**Data brief: formation energy, volume per atom, density and band gap of crystals of space group C2/m**

This brief records the formation energy, volume per atom, density and band gap calculated for 16 crystals of space group C2/m. All values came from HSE06 calculations run in the unnamed plane-wave code.

```
crystal,formation energy (eV/atom),volume per atom (Å³),density (g/cm³),band gap (eV)
GeSn2Te4,-0.1280,31.1,6.3,0.00
IrRu,-0.0220,13.6,17.9,0.00
TaPd5,-0.5212,15.1,13.1,0.00
CaAu2Sn2,-0.4831,24.6,9.1,0.00
AlWSe4,-0.4855,21.5,6.8,0.00
Al2NiCu3O6,-1.7858,10.3,5.4,0.00
Ba2Na4SrCaBi4,-0.8217,34.1,5.4,0.51
CdPbS2,-0.5885,23.5,6.8,1.32
Ca3ZrHf2N6,-1.6298,13.1,6.9,1.43
Y2Sc2InN5,-1.4701,12.9,5.8,1.75
LaGa2Ag3O6,-1.5180,14.0,6.9,2.25
La2SeNF,-2.5907,22.1,5.8,3.02
Ba2Cu2O3,-1.7490,21.3,5.0,3.50
ScGa4In3O12,-2.0507,11.4,6.3,3.65
Sc2Sn2O7,-2.4832,14.4,4.6,4.71
MgP2O6,-2.2585,11.4,2.9,7.17
```

The highest density in the table belonged to IrRu (17.9 g/cm³), the lowest to MgP2O6 (2.9 g/cm³). Where the density was higher, the formation energy was usually higher too.

Against this, Ca3ZrHf2N6 had a higher density than GeSn2Te4 (6.9 g/cm³ and 6.3 g/cm³), while its formation energy was lower (-1.6298 eV/atom and -0.1280 eV/atom). AlWSe4 and LaGa2Ag3O6 had nearly the same density (6.8 g/cm³ and 6.9 g/cm³) but clearly different formation energies (-0.4855 eV/atom and -1.5180 eV/atom).